The table lists maximum zone-centre phonon frequency without LO shift, mean nearest-neighbour distance and minimum direct gap for 9 crystals of space group P4mm that contain oxygen. All values were calculated with r2SCAN+rVV10 in the unnamed plane-wave code.

\begin{tabular}{lrrr}
\hline
crystal & max. phonon at Γ, no LO shift (cm⁻¹) & mean nearest-neighbour distance (Å) & minimum direct gap (eV) \\
\hline
HfTiPb2O6 & 789.23 & 2.041 & 3.27 \\
TiSnPb2O6 & 772.27 & 2.049 & 2.79 \\
Ba2ZrTiO6 & 765.19 & 2.139 & 2.90 \\
Ba2TiPbO6 & 730.66 & 2.140 & 2.05 \\
Ba3HfTi2O9 & 726.18 & 2.156 & 2.33 \\
CaSnO2 & 492.02 & 2.183 & 2.17 \\
SrSnO2 & 415.34 & 2.247 & 1.66 \\
BaSnO2 & 356.56 & 2.313 & 1.55 \\
LaBiI2O2 & 452.90 & 2.715 & 2.29 \\
\hline
\end{tabular}

- On the whole, mean nearest-neighbour distance runs against maximum zone-centre phonon frequency without LO shift: where the maximum zone-centre phonon frequency without LO shift is higher, the mean nearest-neighbour distance tends to be smaller.
- LaBiI2O2 and SrSnO2 go against this: LaBiI2O2 has the higher maximum zone-centre phonon frequency without LO shift of the two (452.90 cm⁻¹ against 415.34 cm⁻¹), yet its mean nearest-neighbour distance is larger, 2.715 Å against 2.247 Å.
- Of all entries, LaBiI2O2 has the largest mean nearest-neighbour distance (2.715 Å) and HfTiPb2O6 the smallest (2.041 Å).